A table of lattice parameter a and elastic constant C12 for crystals of space group I-42m

Each row of the table is one of 7 crystals of space group I-42m, and the columns give the lattice parameter a and elastic constant C12. These numbers were not measured but calculated, with r2SCAN in GPAW.

| crystal | a (Å) | C12 (GPa) |
|---|---|---|
| SrLi2GeS4 | 6.5784 | 28 |
| AlCd2CuTe4 | 6.2588 | 38 |
| GaAgHg2Se4 | 6.1032 | 48 |
| Ga2CdSnAs4 | 5.8807 | 48 |
| AlCd2AgS4 | 5.8195 | 58 |
| InCd2CuS4 | 5.6813 | 58 |
| Zn2AlAgS4 | 5.5330 | 63 |

The elastic constant C12 spans a range from 28 GPa for SrLi2GeS4 up to 63 GPa for Zn2AlAgS4. These are the lowest and highest values in the table. There is a tendency in the table: where the elastic constant C12 is higher, the lattice parameter a is usually smaller. It is a tendency, not a strict law, so some crystals may not follow it. The 3 crystals that contain silver have a mean elastic constant C12 of 56 GPa, while the rest have a mean of 43 GPa.